# Calculated work function, density of states near the Fermi level, mean nearest-neighbour distance and band gap of films with (010) faces that contain phosphorus

This table reports calculated work function, density of states near the Fermi level, mean nearest-neighbour distance and band gap for 15 films with (010) faces that contain phosphorus. The calculations were made with PBE in VASP.

| crystal | crystal structure | film | work function (eV) | DOS within 0.2 eV of the Fermi level (states/eV per atom) | mean nearest-neighbour distance (Å) | band gap (eV) |
|---|---|---|---|---|---|---|
| Ta2Nb2PN3(010) | – | 12 Å, P at the surface | 4.898 | 0.50 | 2.083 | 0.000 |
| Ni3P2Cl2(010) | C2/m | 6.3 Å | 5.522 | 0.45 | 2.193 | 0.000 |
| Ni2PI(010) | Cm | 7.4 Å | 5.031 | 0.56 | 2.222 | 0.000 |
| CoReP(010) | Pnma | 5.7 Å | 5.079 | 1.14 | 2.266 | 0.000 |
| MnNiP(010) | Pnma | 3.4 Å | 4.453 | 0.71 | 2.292 | 0.000 |
| Ru2AsP(010) | Pmc2_1 | 19.4 Å | 4.183 | 0.55 | 2.305 | 0.000 |
| Fe3Sb4P2(010) | – | 10 Å, P at the surface | 4.633 | 0.65 | 2.362 | 0.000 |
| TiMoP2(010) | Imm2 | 5.0 Å | 4.416 | 0.75 | 2.398 | 0.000 |
| NbVP2(010) | Imm2 | 9.9 Å | 4.660 | 0.70 | 2.416 | 0.000 |
| Mo2AsP(010) | Pmc2_1 | 12.8 Å | 3.501 | 0.62 | 2.439 | 0.000 |
| HfMoP2(010) | Imm2 | 5.1 Å | 4.330 | 0.70 | 2.446 | 0.000 |
| ZrHfNiP(010) | P2_1/m | 5.4 Å | 3.559 | 1.18 | 2.456 | 0.000 |
| Zr2NiP(010) | P2_1/m | 7.3 Å | 3.565 | 0.93 | 2.456 | 0.000 |
| TaNbAsP(010) | Imm2 | 10.3 Å | 4.604 | 0.56 | 2.534 | 0.000 |
| Cs2ZrAsP(010) | Immm | 10.7 Å | 2.834 | 0.90 | 2.946 | 0.000 |

Cs2ZrAsP(010) has the largest mean nearest-neighbour distance in the table, at 2.946 Å, while Ta2Nb2PN3(010) has the smallest, at 2.083 Å. A larger mean nearest-neighbour distance usually goes with a smaller work function in this table. Compared with Ru2AsP(010), TaNbAsP(010) has a larger mean nearest-neighbour distance, 2.534 Å against 2.305 Å. Its work function, however, is larger: 4.604 eV for TaNbAsP(010) and 4.183 eV for Ru2AsP(010). NbVP2(010) and MnNiP(010) form another exception. In my results the mean nearest-neighbour distance of NbVP2(010) is 2.416 Å and that of MnNiP(010) is 2.292 Å, making it the larger mean nearest-neighbour distance of the two. The work function of NbVP2(010), however, is 4.660 eV, which is larger than the 4.453 eV found for MnNiP(010). NbVP2(010) and Mo2AsP(010) have nearly the same mean nearest-neighbour distance (2.416 Å and 2.439 Å), yet their work functions differ clearly: 4.660 eV against 3.501 eV.